Calculations with PET-OMat-S in UPET provide the elastic constant C11, bulk modulus, volume per atom and Debye temperature of the 15 crystals of space group R3m shown in the table below.

```
crystal    C11 (GPa)  bulk modulus (GPa)  volume per atom (Å³)  elastic Debye temperature (K)
Al4GaN5       380.78               186.2                  10.9                         840.88
Ge2SnN4       379.09               185.5                  11.4                         627.23
Ta2Si3C5      369.17               195.9                  12.0                         552.75
MnFe2Co       309.17               119.8                  10.4                         522.17
Al4GaP5       153.05                80.7                  20.9                         511.62
ZrVWC2        393.00               219.7                  12.3                         503.36
TaAlSiC       282.92               160.5                  13.4                         458.93
HfWMoC2       405.40               229.2                  12.7                         443.69
Hf2Nb2N3      361.72               222.2                  12.8                         423.07
Ga5AsP4       142.28                72.1                  21.4                         395.85
Al4GaAs5      125.47                65.4                  23.6                         369.10
Ga7As3P4      131.93                67.1                  22.1                         366.37
V2NiMoSi2     212.20               159.9                  14.1                         328.85
MgHg4SeS4      70.81                48.1                  26.9                         178.26
MnHgTe2        56.10                34.9                  34.2                         146.07
```

In general, the bulk modulus increases with the elastic constant C11, although the correspondence is not strict. Al4GaN5 departs from this tendency. Its elastic constant C11 is higher than that of Hf2Nb2N3 (380.78 GPa against 361.72 GPa), yet its bulk modulus is lower (186.2 GPa against 222.2 GPa). Of the crystals in the table, 4 contain carbon. Their mean bulk modulus is 201.3 GPa, while that of the remaining crystals is 112.9 GPa.